# Survey of point defects in crystals that contain arsenic with respect to maximum shift of a host atom and outward shift of the neighbours

This section reports calculated maximum shift of a host atom and outward shift of the neighbours for 13 point defects in crystals that contain arsenic. All values were obtained with PET-OMat-S as implemented in UPET.

```
crystal      crystal structure                                                       defect  max. shift of a host atom (Å)  mean outward shift of neighbours (Å)
In5As4N                    R3m                   As vacancy (site 4 of 4), cell of 29 atoms                            0.4                                 -0.19
Al12SbAs9P2                 Pm                   Al vacancy (site 6 of 9), cell of 23 atoms                            0.2                                 -0.08
AlB5As6                     Pm                    B vacancy (site 4 of 5), cell of 23 atoms                            0.2                                  0.00
GaInAsP                   P3m1                          Ga-on-In antisite, cell of 36 atoms                            0.1                                 -0.13
AlGa2In2As5                R3m  Al-on-As antisite (next to 1 Al and 3 In), cell of 40 atoms                            0.2                                  0.05
GaAs               zinc blende                          Ga-on-As antisite, cell of 54 atoms                            0.0                                 -0.03
AlGaAsN                   P3m1                    N vacancy (1-fold site), cell of 31 atoms                            0.1                                 -0.15
AlInAs2                  P-4m2                                 As vacancy, cell of 31 atoms                            0.5                                 -0.06
WMoAsP3                     Cm                                 As vacancy, cell of 35 atoms                            0.2                                 -0.04
AlAsO4                     I-4                          As-on-Al antisite, cell of 30 atoms                            0.7                                  0.06
Ga3In3AsP5                P3m1             P-on-Ga antisite (site 2 of 3), cell of 36 atoms                            0.2                                  0.00
Rh2As             antifluorite                          Rh-on-As antisite, cell of 24 atoms                            0.0                                  0.03
Al2GaAs3                    Cm                   As vacancy (site 1 of 6), cell of 35 atoms                            0.4                                 -0.16
```

In this table, the outward shift of the neighbours shows no clear dependence on the maximum shift of a host atom. The largest outward shift of the neighbours in the table belongs to the As-on-Al antisite in AlAsO4 (0.06 Å), the smallest to the As vacancy in In5As4N (-0.19 Å).